Using Quantum ESPRESSO 7.5, the formation energy and minimum direct gap of the 6 crystals of space group Ibam collected in this table were computed with PBEsol.

| crystal | formation energy (eV/atom) | minimum direct gap (eV) |
|---|---|---|
| ZnSiO3 | -2.29 | 3.595 |
| Y2Br3N | -1.99 | 2.855 |
| Li2Tl2SnS4 | -0.72 | 2.049 |
| LiAg3S2 | -0.36 | 1.377 |
| Tl2Ag2SnS4 | -0.29 | 1.273 |
| Tl2Au2SnS4 | -0.24 | 1.132 |

- Among these crystals, ZnSiO3 has the largest minimum direct gap, 3.595 eV, and Tl2Au2SnS4 the smallest minimum direct gap, 1.132 eV.
- The ranking by formation energy is the exact inverse of the ranking by minimum direct gap for every crystal in the table.
- On average, crystals that contain tin (3 of them) show a minimum direct gap of 1.485 eV, and the others one of 2.609 eV.